Band gap, electron affinity and ionisation energy of films that contain magnesium

11 films that contain magnesium were calculated with HSE06@PBE in GPAW. The table gives their band gap, electron affinity and ionisation energy. Geometry relaxation was done separately, with PBEsol.

| crystal | crystal structure | film | band gap (eV) | electron affinity (eV) | ionisation energy (eV) |
|---|---|---|---|---|---|
| K2MgCl4(100) | I4/mmm | 12.3 Å | 5.770 | 1.453 | 7.223 |
| Sr2MgB2S6(100) | C2/m | 9.7 Å | 2.711 | 2.401 | 5.113 |
| Mg2Si3GeN6(110) | – | 10 Å, Ge at the surface | 3.173 | 2.870 | 6.043 |
| Mg2CdO3(010) | Immm | 4.4 Å | 3.234 | 2.995 | 6.230 |
| MgSe(110) | zinc blende | 6.3 Å | 3.542 | 3.058 | 6.601 |
| MgZnCd2S4(11-20) | P3m1 | 4.0 Å | 3.822 | 3.249 | 7.072 |
| MgCdTe2(11-20) | P3m1 | 11.4 Å | 2.680 | 3.330 | 6.010 |
| Mg2AsI(11-20) | R3m | 11.0 Å | 1.961 | 3.430 | 5.391 |
| MgSiP2(010) | Pna2_1 | 8.1 Å | 2.318 | 3.769 | 6.087 |
| MgZn2O3(11-20) | P3m1 | 9.7 Å | 3.356 | 3.792 | 7.147 |
| MgCd2HgSe4(010) | Cm | 6.4 Å | 2.309 | 3.889 | 6.198 |

Where the ionisation energy is higher, the band gap is usually larger too. Compare MgCd2HgSe4(010) with Sr2MgB2S6(100): ionisation energy 6.198 eV and 5.113 eV, band gap 2.309 eV and 2.711 eV. Here the higher ionisation energy comes with the smaller band gap. Of all entries, K2MgCl4(100) reaches the highest ionisation energy (7.223 eV), while Sr2MgB2S6(100) has the lowest (5.113 eV). Similar ionisation energy does not mean similar band gap: K2MgCl4(100) and MgZn2O3(11-20) have 7.223 eV and 7.147 eV, yet 5.770 eV and 3.356 eV.